In the following table, 8 crystals that contain indium are compared by their transverse speed of sound and volume per atom, as calculated with PET-OMat-S in UPET.

```
crystal              transverse speed of sound (km/s)  volume per atom (Å³)
In2Cu2TeS3 (C2)                                  2.13                23.824
Ga5InSb5As (Cm)                                  2.24                29.937
ScInCu2 (Heusler)                                2.53                16.451
AlIn2SbP2 (Imm2)                                 2.54                27.476
InFe2Co4Ge (P4/nmm)                              2.63                12.559
In2Co6CN (Fm-3m)                                 3.07                11.332
AlGaInN3 (Cm)                                    4.04                12.681
Sc4Al2InN7 (R3m)                                 4.97                10.860
```

Values of the transverse speed of sound extend from 4.97 km/s in the case of Sc4Al2InN7 to 2.13 km/s in the case of In2Cu2TeS3. Crystals with a larger volume per atom generally have a lower transverse speed of sound. Compared with In2Cu2TeS3, Ga5InSb5As has a larger volume per atom (29.937 Å³ versus 23.824 Å³) but a higher transverse speed of sound (2.24 km/s versus 2.13 km/s), contrary to the general pattern. For the 3 crystals that contain nitrogen, the mean transverse speed of sound comes to 4.03 km/s, whereas the other crystals average 2.41 km/s.